For 11 films with (110) faces we calculated the mean nearest-neighbour distance and surface energy with SevenNet-l3i5, using SevenNet, and the results are collected in the following table.

```
crystal        crystal structure    film  mean nearest-neighbour distance (Å)  surface energy (J/m²)
BaSe(110)              rock salt  14.1 Å                                3.209                    0.5
AlPt(110)                 P4/mmm  13.7 Å                                2.625                    1.0
MgNi(110)              CsCl type   8.5 Å                                2.591                    1.0
TiW6(110)                   C2/m  13.0 Å                                2.582                    4.1
Ni3Pd2(110)               I4/mmm   3.8 Å                                2.469                    1.7
Co(110)                      fcc   5.0 Å                                2.361                    2.6
Fe3Pd(110)                 Fm-3m   4.1 Å                                2.329                    1.4
In2PN(110)                Pmc2_1  13.3 Å                                2.245                    0.6
TaVC2(110)                P4/mmm   8.6 Å                                2.088                    1.7
CsRbGeF6(110)              F-43m   6.4 Å                                2.085                    0.1
TiC(110)             zinc blende   6.7 Å                                1.981                    1.8
```

The highest surface energy belongs to TiW6(110) (4.1 J/m²). The lowest surface energy belongs to CsRbGeF6(110) (0.1 J/m²). The surface energy does not follow the mean nearest-neighbour distance in any obvious direction for this set. AlPt(110) and TiW6(110) have nearly the same mean nearest-neighbour distance (2.625 Å and 2.582 Å) but clearly different surface energies: 1.0 J/m² and 4.1 J/m².